Selected crystals of three elements and their calculated minimum direct gap and volume per atom

This table gives calculated values of the minimum direct gap and volume per atom for 12 crystals of three elements. The calculations used vdW-DF3-opt1 and were carried out in Quantum ESPRESSO.

| crystal | structure | minimum direct gap (eV) | volume per atom (Å³) |
|---|---|---|---|
| Ca2SiO4 | I4/mmm | 5.1 | 10.6 |
| Mg2PN3 | Cmc2_1 | 4.5 | 10.9 |
| SrZrO3 | R-3c | 3.7 | 13.8 |
| KNbO3 | Amm2 | 2.7 | 12.9 |
| H9C14I | Pnma | 2.4 | 10.7 |
| Cs2PtCl6 | Fm-3m | 1.7 | 28.1 |
| BiTeI | P3m1 | 1.1 | 37.3 |
| AgGaS2 | P3m1 | 1.0 | 18.6 |
| Al3GaOs2 | C2 | 0.9 | 14.0 |
| Sn2TeSe | Pmn2_1 | 0.6 | 29.1 |
| Ge2TeSe | Pmn2_1 | 0.4 | 25.2 |
| TiAl2Ru | F-43m | 0.4 | 14.2 |

The table shows a tendency for the minimum direct gap to decrease as the volume per atom increases, such that crystals with a larger volume per atom mostly have a smaller minimum direct gap. One deviation concerns BiTeI and TiAl2Ru. The volume per atom is larger for BiTeI, at 37.3 Å³ against 14.2 Å³, but the minimum direct gap of BiTeI, 1.1 eV, is larger than that of TiAl2Ru, 0.4 eV. The largest volume per atom in the table belongs to BiTeI, with 37.3 Å³. The smallest volume per atom is that of Ca2SiO4, with 10.6 Å³. The crystals Mg2PN3 and H9C14I are almost equal in volume per atom (10.9 Å³ and 10.7 Å³) but distinctly different in minimum direct gap (4.5 eV and 2.4 eV). On average, the volume per atom is 30.5 Å³ for the 3 crystals that contain tellurium and 14.9 Å³ for the others.